Calculated mean nearest-neighbour distance and surface energy of films that contain germanium

This table covers 12 films that contain germanium. The mean nearest-neighbour distance and surface energy shown for each were calculated with PET-MAD-S 1.6, with UPET 0.3.1 as the code.

```
crystal         crystal structure    film  mean nearest-neighbour distance (Å)  surface energy (J/m²)
W3Si5Ge(010)                   Cm   9.1 Å                                2.544                  2.083
TaWSi2Ge2(010)               Amm2   7.0 Å                                2.597                  1.864
WMoSi2Ge2(010)               Cmmm   4.0 Å                                2.555                  1.654
Si3GeSnC3(010)                 Cm   3.4 Å                                1.905                  1.634
Si3GeC2(100)                I-4m2   8.1 Å                                1.939                  1.515
SiGeO4(010)                    Cc  13.3 Å                                1.640                  1.264
ZrPtGe2(100)               Pmn2_1   4.1 Å                                2.607                  1.241
Pd2GeSn(100)               Pmn2_1   7.1 Å                                2.530                  1.108
GeSn4C3(11-20)                R3m   3.8 Å                                2.142                  0.885
SrAlGe(11-20)               P-6m2   4.3 Å                                2.738                  0.882
Si3Ge5C2(010)                  Cm   3.7 Å                                2.045                  0.811
NaAlGe(100)                P4/nmm  10.5 Å                                2.721                  0.631
```

The largest mean nearest-neighbour distance in the table belongs to SrAlGe(11-20) (2.738 Å), and the smallest to SiGeO4(010) (1.640 Å). In this table there is no clear relation between the mean nearest-neighbour distance and the surface energy. A good pair to compare is W3Si5Ge(010) and Pd2GeSn(100). Their mean nearest-neighbour distances are close, at 2.544 Å and 2.530 Å, while their surface energies are well apart, at 2.083 J/m² and 1.108 J/m².